For 12 crystals of three elements, the elastic constant C44 and bulk modulus were calculated with SevenNet-0 using SevenNet, and the table gives the results.

| crystal | C44 (GPa) | bulk modulus (GPa) |
|---|---|---|
| LaHS (P4/nmm) | 35.6 | 81.68 |
| Co3Ag5Ru2 (P-6m2) | 20.9 | 132.90 |
| Ta3RuO8 (R-3) | 70.0 | 226.70 |
| Fe2Co3Cu3 (P4mm) | 82.2 | 161.98 |
| K5NaTe3 (P-62m) | 4.5 | 17.57 |
| Co2IrSi6 (I4/mmm) | 30.5 | 162.59 |
| ZnFeCo2 (P4/mmm) | 93.0 | 142.58 |
| CoNi2Pd (I4/mmm) | 94.3 | 197.96 |
| AlCuTe2 (P3m1) | 13.8 | 48.48 |
| Sc2AlN3 (P-3m1) | 104.4 | 241.19 |
| Ge5SnN8 (F-43m) | 141.4 | 205.81 |
| LaSnO (P4/nmm) | 4.8 | 54.04 |

Where the elastic constant C44 is higher, the bulk modulus is usually higher too. The tendency fails for ZnFeCo2 and Ta3RuO8. Although ZnFeCo2 has the higher elastic constant C44, 93.0 GPa against 70.0 GPa, its bulk modulus of 142.58 GPa is lower than the 226.70 GPa of Ta3RuO8.